Using GPAW with PBEsol, minimum direct gaps were calculated for 16 crystals of four elements. The table gives the results. Structures used here were first relaxed at the r2SCAN level. The column for mean atomic mass is taken from the formula of each crystal.

```
crystal     structure  minimum direct gap (eV)  mean atomic mass (u)
Ca2ZrPbO6       Fm-3m                     2.76                    47
SrSn2PbO6      P4/mmm                     2.28                    63
Ba2YNbO6        Fm-3m                     2.98                    55
ZrHfSn2S8        C2/m                     0.23                    64
CsGeIBr2       P4/mmm                     0.42                    98
LiTa2AgS6          R3                     1.02                    67
Ge6Te3Se2S       C2/m                     0.19                    84
SnPbBr2F2        P4mm                     2.13                    87
LuYAl2O6          R32                     5.26                    41
Ba2TiSnO6      P4/mmm                     2.87                    54
BaSrZr2O6        Cmcm                     3.37                    50
Ba2TaAlO6      P4/mmm                     1.28                    58
CsPbIBr2       P4/mmm                     1.31                   125
CaSn2PbO6      P4/mmm                     2.54                    58
BaZr2PbO6        Cmcm                     3.14                    62
BaCaSn2O6      P4/mmm                     1.98                    51
```

Broadly, where the minimum direct gap is larger, the mean atomic mass is lower. Compare BaZr2PbO6 with BaCaSn2O6. The minimum direct gap of BaZr2PbO6 is 3.14 eV, that of BaCaSn2O6 1.98 eV, and yet the mean atomic mass of BaZr2PbO6 (62 u) is higher than that of BaCaSn2O6 (51 u). Likewise for CsPbIBr2 against ZrHfSn2S8: the minimum direct gap of CsPbIBr2 is larger, 1.31 eV against 0.23 eV, yet its mean atomic mass is higher, 125 u against 64 u. Mean minimum direct gap: 0.48 eV for the 3 crystals that contain sulfur, 2.49 eV for all others.